Calculated mean nearest-neighbour distance and formation energy of crystals that contain tantalum

The following table contains calculated mean nearest-neighbour distance and formation energy for 15 crystals that contain tantalum. The calculations used PBE+D3(BJ) as implemented in the unnamed plane-wave code.

```
crystal            mean nearest-neighbour distance (Å)  formation energy (eV/atom)
Ta2W3Se5S5 (Cm)                                   2.46                     -0.8565
TaSe2 (R3m)                                       2.59                     -0.8133
TaSbCl8 (P2/m)                                    2.40                     -1.1628
Ta2Re2Te3S5 (Cm)                                  2.49                     -0.6562
Ta3VSe8 (C2/m)                                    2.53                     -0.7647
TaSn2Se2S4 (P3m1)                                 2.57                     -0.6174
TaAsBr8 (P2/m)                                    2.52                     -0.8495
TaNbWSe2S4 (Cm)                                   2.46                     -0.9873
TaBiTe2Se2 (P3m1)                                 2.82                     -0.2442
TaWTeS3 (P3m1)                                    2.49                     -0.8296
TaS2 (CdI2 type)                                  2.47                     -1.1704
Ta2Br5Cl3 (Cm)                                    2.48                     -1.2240
Ta2CuP3F3 (Cm)                                    2.16                     -1.0324
ScTaP2Cl2 (P2/m)                                  2.48                     -0.7819
TaTe2 (P6_3/mmc)                                  2.79                     -0.3258
```

- TaBiTe2Se2 has the highest formation energy in the table, -0.2442 eV/atom. The lowest value, -1.2240 eV/atom, belongs to Ta2Br5Cl3.
- In general, the mean nearest-neighbour distance is larger where the formation energy is higher.
- Although Ta2W3Se5S5 has a higher formation energy than Ta2Br5Cl3 (-0.8565 eV/atom and -1.2240 eV/atom), its mean nearest-neighbour distance of 2.46 Å is smaller than the 2.48 Å of Ta2Br5Cl3.
- The 4 crystals in the table that contain tellurium differ in mean formation energy from the others: -0.5140 eV/atom compared with -0.9327 eV/atom.

Such results leave open whether every crystal listed can be synthesized. Several are hypothetical structures.